For each of 10 point defects in crystals that contain gallium the table gives gap between filled and empty levels and maximum atomic spin moment from PBE calculations run in Quantum ESPRESSO 7.5.

```
crystal     crystal structure                                                                defect  gap between filled and empty levels (eV)  max. spin moment of an atom (μB)
Sr2TaGaO6                I4/m                                             N-doped, cell of 40 atoms                                      0.00                             0.474
AlGaO3                   C2/m                                                              16.7% Pb                                      0.00                             0.172
Al2GaInO6                  R3                                            Pb-doped, cell of 40 atoms                                      0.00                             0.139
Al3GaO6                    R3                                                              8.33% Sn                                      0.00                             0.137
GaAlN2                   C222  N vacancy, −0.5% biaxial strain in the (110) plane, cell of 31 atoms                                      0.00                             0.047
Al3Ga2InN6                 Cm                             N vacancy (site 2 of 6), cell of 35 atoms                                      0.02                             0.062
Zn3Ga2O6                  R3m                                                               5.56% N                                      0.11                             0.417
BaLaGaO4           P2_12_12_1                                            Cd-doped, cell of 28 atoms                                      0.20                             0.247
Al5GaN6                    Cm                            Al vacancy (site 2 of 5), cell of 35 atoms                                      0.23                             0.484
ScGaO3                    R3c                                                               8.33% N                                      0.73                             0.588
```

Crystals with a larger gap between filled and empty levels tend to have a larger maximum atomic spin moment. Not every pair fits. Although the gap between filled and empty levels of the N vacancy in Al3Ga2InN6 is larger than that of N-doped Sr2TaGaO6 (0.02 eV, 0.00 eV), its maximum atomic spin moment, 0.062 μB, is smaller than the 0.474 μB of N-doped Sr2TaGaO6. The 6 crystals that contain aluminium have a mean gap between filled and empty levels of 0.04 eV, the others one of 0.26 eV.